**Table of minimum direct gap, effective hole mass and mean nearest-neighbour distance for crystals that contain hafnium**

For 7 crystals that contain hafnium, the minimum direct gap, effective hole mass and mean nearest-neighbour distance given here were calculated with r2SCAN, using VASP 6.6.1. The mean atomic mass is included for comparison. It follows from the formula and was not calculated.

\begin{tabular}{lrrrrr}
\hline
crystal & structure & minimum direct gap (eV) & hole mass (mₑ) & mean nearest-neighbour distance (Å) & mean atomic mass (u) \\
\hline
ZrHf3O8 & Immm & 4.300 & 1.9 & 2.0814 & 63 \\
BaHfAl2O6 & I-42m & 3.890 & 1.0 & 2.0131 & 47 \\
HfP2S6 & Fdd2 & 2.750 & 1.6 & 2.0772 & 48 \\
Sr2HfPbO6 & Amm2 & 1.763 & 0.8 & 2.1886 & 66 \\
LaHfNO2 & Pmma & 1.703 & 0.6 & 2.1491 & 73 \\
Mg4HfTiSe8 & P222\_1 & 0.992 & 0.6 & 2.5682 & 68 \\
HfTiS4 & Pc & 0.863 & 0.4 & 2.4572 & 59 \\
\hline
\end{tabular}

ZrHf3O8 shows the largest effective hole mass in the table (1.9 mₑ), while the smallest belongs to HfTiS4 (0.4 mₑ). Where the minimum direct gap is larger, the effective hole mass is mostly larger as well. BaHfAl2O6 goes against this trend. Its minimum direct gap is larger than that of HfP2S6, 3.890 eV against 2.750 eV. Yet its effective hole mass is smaller, 1.0 mₑ against 1.6 mₑ.

These results do not establish that every crystal listed can be made. Some of them are known only from calculations.